# Computed formation energy, density and mean nearest-neighbour distance for crystals that contain molybdenum

For 16 crystals that contain molybdenum, the table gives the formation energy, density and mean nearest-neighbour distance, all calculated in Quantum ESPRESSO 7.5 at the PBEsol level.

| crystal | formation energy (eV/atom) | density (g/cm³) | mean nearest-neighbour distance (Å) |
|---|---|---|---|
| TiNi9Mo2 (R3m) | -0.1853 | 9.30 | 2.487 |
| RhIrWMo (Pmmm) | -0.2599 | 16.49 | 2.732 |
| TiMoCN (Pm) | -0.8928 | 7.17 | 2.082 |
| Na2TiMoO6 (R3) | -2.3795 | 4.22 | 1.943 |
| WMo (Cmmm) | -0.0035 | 15.00 | 2.717 |
| Mo2AsP (Pmm2) | -0.5052 | 8.25 | 2.474 |
| NbMo3 (Cu3Au type) | 0.4398 | 9.79 | 2.837 |
| Cs4MoS4 (P-43m) | -0.9182 | 3.89 | 2.821 |
| Ti2AlMo (Heusler) | -0.3178 | 5.85 | 2.721 |
| MoP (rock salt) | -0.0622 | 7.17 | 2.449 |
| AlMo3 (Pm-3n) | -0.2437 | 8.80 | 2.531 |
| InMo3Se3 (P6_3/m) | -0.4387 | 7.16 | 2.692 |
| TiRu2MoSi2 (Pmc2_1) | -0.6444 | 7.99 | 2.455 |
| V3MoO8 (C2/m) | -2.3258 | 5.23 | 1.924 |
| W2Mo3 (Fmmm) | -0.0049 | 14.09 | 2.712 |
| HfTi2MoN4 (P4/mmm) | -1.5317 | 8.79 | 2.106 |

At 16.49 g/cm³, the density of RhIrWMo is the highest density here. The lowest density is that of Cs4MoS4, at 3.89 g/cm³. There is a general tendency here: the formation energy is mostly higher where the density is higher. Compare HfTi2MoN4 with Ti2AlMo. Although the density of HfTi2MoN4 is higher (8.79 g/cm³ against 5.85 g/cm³), its formation energy is lower, at -1.5317 eV/atom against -0.3178 eV/atom.